## Calculated minimum direct gap and effective hole mass for crystals that contain caesium

Each of the 14 crystals that contain caesium in the table has its minimum direct gap and effective hole mass listed, as calculated with r2SCAN in VASP. Before these calculations, the structures were relaxed with PBEsol.

| crystal | structure | minimum direct gap (eV) | hole mass (mₑ) |
|---|---|---|---|
| Cs2NaBiF6 | Fm-3m | 5.809 | 5.71 |
| CsSbP2O8 | P-3 | 3.866 | 2.42 |
| Cs2TiCu2Se4 | P4_2/mcm | 1.820 | 0.97 |
| Cs2YAgCl6 | Fm-3m | 4.569 | 0.93 |
| Cs2IF | P4/mbm | 3.800 | 0.78 |
| Cs2TiAg2S4 | P4_2/mcm | 2.080 | 0.61 |
| Cs2ScInH6 | Fm-3m | 1.414 | 0.57 |
| CsYCdSe3 | Cmcm | 2.729 | 0.52 |
| Cs2TiAg2Se4 | P4_2/mcm | 1.846 | 0.52 |
| Cs2BaSnI6 | P4/m | 1.797 | 0.39 |
| Cs2InBiF6 | Fm-3m | 2.195 | 0.34 |
| Cs2Sn2Br3Cl3 | P4mm | 0.935 | 0.15 |
| Cs2SnPbBr3Cl3 | Pmmm | 1.157 | 0.12 |
| Cs2Sn2I3Cl3 | P-4m2 | 0.434 | 0.04 |

The effective hole mass and the minimum direct gap tend to rise together: a larger effective hole mass usually comes with a larger minimum direct gap. The tendency does not hold for Cs2TiCu2Se4 and CsYCdSe3. The effective hole mass of Cs2TiCu2Se4 is larger, at 0.97 mₑ against 0.52 mₑ, but its minimum direct gap is smaller: 1.820 eV against 2.729 eV. Cs2ScInH6 and Cs2InBiF6 also go against the tendency. The effective hole mass of Cs2ScInH6 is larger, at 0.57 mₑ compared with 0.34 mₑ for Cs2InBiF6, but its minimum direct gap is smaller, with 1.414 eV against 2.195 eV. For the minimum direct gap, the two ends of the table are Cs2Sn2I3Cl3 at 0.434 eV and Cs2NaBiF6 at 5.809 eV.